Crystals that contain tin compared by density, effective electron mass and volume per atom

What this table holds is the density, effective electron mass and volume per atom of 6 crystals that contain tin. None of it is measured: every value comes from LDA calculations run in SIESTA.

```
crystal             density (g/cm³)  electron mass (mₑ)  volume per atom (Å³)
K2SnO3 (Pnma)                 4.104                0.41                 16.52
HfSnO3 (R-3)                  7.174                0.98                 15.98
Ba3Sn2O7 (I4/mmm)             6.982                0.36                 15.09
SnPN3 (Amm2)                  4.656                0.51                 13.67
SrCaSn2O6 (P4/mmm)            5.879                0.20                 13.02
SnO2 (P4_2/nmc)               7.424                0.14                 11.24
```

HfSnO3 comes out with the largest effective electron mass in the table, 0.98 mₑ, while SnO2 has the smallest, 0.14 mₑ. There is a tendency here: where the effective electron mass is larger, the volume per atom is usually larger too. The tendency does not hold for every pair. HfSnO3 has the larger effective electron mass (0.98 mₑ against 0.41 mₑ for K2SnO3), yet its volume per atom of 15.98 Å³ is smaller than that of K2SnO3, at 16.52 Å³.